## Calculated formation energy, density and mean nearest-neighbour distance for crystals of three elements

In this section we look at 17 crystals of three elements, whose formation energy, density and mean nearest-neighbour distance were calculated with rev-vdW-DF2 in Quantum ESPRESSO and are given in the table below.

| crystal | structure | formation energy (eV/atom) | density (g/cm³) | mean nearest-neighbour distance (Å) |
|---|---|---|---|---|
| GeBi2Te4 | R3m | -0.18 | 7.3 | 3.039 |
| Cd2Bi2Se5 | P-3m1 | -0.44 | 7.3 | 2.856 |
| AlB2P3 | Cmcm | 0.10 | 2.2 | 1.932 |
| NbGaF8 | Cmmm | -2.86 | 4.0 | 1.861 |
| SiGe8C7 | P3m1 | 0.74 | 5.2 | 1.906 |
| GeSn3C2 | P3m1 | 0.73 | 6.2 | 2.278 |
| ZnSnTe2 | P-6m2 | -0.17 | 4.8 | 2.761 |
| Cd2TeSe | P4/nmm | -0.36 | 7.0 | 2.834 |
| Sr2Bi2Se5 | P-3m1 | -1.14 | 6.1 | 2.998 |
| ScBN2 | P-62m | -0.96 | 3.2 | 1.633 |
| Si2GeC | P3m1 | 0.18 | 4.0 | 2.172 |
| CaPb2I6 | P3m1 | -1.27 | 5.3 | 3.212 |
| GaInSe2 | P4/ncc | -0.53 | 5.5 | 2.594 |
| PbIBr | P3m1 | -1.03 | 5.9 | 3.122 |
| Ga2TeSe | P3m1 | -0.42 | 5.2 | 2.521 |
| BaGeF4 | P4/nmm | -3.10 | 4.9 | 2.248 |
| PtSbTe3 | R-3m | -0.16 | 8.5 | 2.865 |

The mean nearest-neighbour distance is largest for CaPb2I6, where it reaches 3.212 Å, and smallest for ScBN2, where it comes to 1.633 Å. The table suggests that the density generally follows the mean nearest-neighbour distance: crystals whose mean nearest-neighbour distance is larger mostly have a density that is higher too. CaPb2I6 is one case that doesn't fit. Its mean nearest-neighbour distance of 3.212 Å is larger than the 2.856 Å of Cd2Bi2Se5. Its density of 5.3 g/cm³ is lower than the 7.3 g/cm³ of Cd2Bi2Se5. Although the mean nearest-neighbour distance of AlB2P3, 1.932 Å, is close to that of SiGe8C7, 1.906 Å, the density of the two is clearly different: 2.2 g/cm³ against 5.2 g/cm³.